A survey of longitudinal speed of sound and transverse speed of sound in crystals of three elements

The following table gathers calculated values of the longitudinal speed of sound and transverse speed of sound for 18 crystals of three elements. All of them come from PBEsol calculations carried out in VASP.

| crystal | longitudinal speed of sound (km/s) | transverse speed of sound (km/s) |
|---|---|---|
| ZnHg2Te3 (P3m1) | 3.00 | 1.5 |
| Ag3PSe4 (Pmn2_1) | 3.27 | 1.4 |
| ZnCdTe2 (P3m1) | 3.45 | 1.7 |
| AgPdSn2 (P-3m1) | 3.73 | 1.6 |
| CdSnAs2 (P-4m2) | 3.85 | 2.0 |
| RbNbS3 (Amm2) | 4.08 | 2.1 |
| BaTeO4 (I4_1/a) | 4.17 | 2.1 |
| Mn3BeSe4 (P-43m) | 4.30 | 1.9 |
| AlIn2As3 (Imm2) | 4.48 | 2.5 |
| ScAlIn2 (P4/mmm) | 4.49 | 2.5 |
| HfTaSi (Pnma) | 5.02 | 2.8 |
| MgTa2O6 (C2/m) | 5.02 | 2.6 |
| Ba2NbO4 (I4/mmm) | 5.48 | 2.9 |
| GaIn3N4 (P-43m) | 5.79 | 3.0 |
| Sr3ZnO4 (Pm-3m) | 5.87 | 3.4 |
| ZrFe2Sn (Heusler) | 6.02 | 3.4 |
| WMo2Si6 (C222) | 7.61 | 4.6 |
| Zr2HfB6 (R-3m) | 8.59 | 5.6 |

The longitudinal speed of sound spans a range from 3.00 km/s for ZnHg2Te3 to 8.59 km/s for Zr2HfB6. As a rule, crystals with a higher longitudinal speed of sound also tend to have a higher transverse speed of sound, though the tendency is not strict. One exception is Mn3BeSe4: its longitudinal speed of sound of 4.30 km/s is higher than that of RbNbS3 (4.08 km/s), but its transverse speed of sound, 1.9 km/s, is lower than the 2.1 km/s of RbNbS3.